# Calculated formation energy and Young's modulus of crystals of four elements

Here the calculated formation energy and Young's modulus are shown for 18 crystals of four elements. The values come from SevenNet-0+D3(BJ) calculations carried out in SevenNet 0.13.0.

| crystal | structure | formation energy (eV/atom) | Young's modulus (GPa) |
|---|---|---|---|
| BiSb3Te5Se | Cm | −0.193 | 33.58 |
| AlGaSbP | I2_12_12_1 | −0.248 | 58.79 |
| Ga3InTe2Se2 | P3m1 | −0.408 | 26.99 |
| Na3AlSiSe | Ima2 | −0.427 | 26.14 |
| In2CuAgS4 | Ama2 | −0.470 | 32.04 |
| Mg2Cd2TeSe3 | P3m1 | −0.803 | 33.89 |
| WMo3Se2S6 | Imm2 | −0.948 | 69.46 |
| Cs2CdTe2O6 | R-3m | −1.419 | 43.34 |
| Ti2IBrN2 | Pmm2 | −1.480 | 62.22 |
| AlInCu2O4 | Imm2 | −1.590 | 118.71 |
| ThCa2HfBr12 | Pmm2 | −1.945 | 26.72 |
| ZrSi2GeO8 | Cmm2 | −2.527 | 311.31 |
| HfSi2GeO8 | Cmm2 | −2.604 | 337.97 |
| CaZrI2O2 | P4mm | −2.610 | 57.96 |
| YNbSi2O8 | I-4 | −2.913 | 213.50 |
| MgZrTiO5 | Cmc2_1 | −3.127 | 151.57 |
| Ba3ZrHf2O9 | P-3m1 | −3.462 | 245.01 |
| BaSrHf2O6 | Cmmm | −3.504 | 248.26 |

Looking at the Young's modulus column, HfSi2GeO8 comes out on top with 337.97 GPa and Na3AlSiSe at the bottom with 26.14 GPa. Across most of the table, the crystals with a higher Young's modulus are the ones with a lower formation energy. One exception is AlGaSbP compared with ThCa2HfBr12: its Young's modulus is higher, 58.79 GPa against 26.72 GPa, but its formation energy of −0.248 eV/atom is higher than the −1.945 eV/atom of ThCa2HfBr12. Compare Ga3InTe2Se2 and ThCa2HfBr12: the Young's modulus is nearly equal (26.99 GPa and 26.72 GPa), yet the formation energy differs clearly (−0.408 eV/atom and −1.945 eV/atom).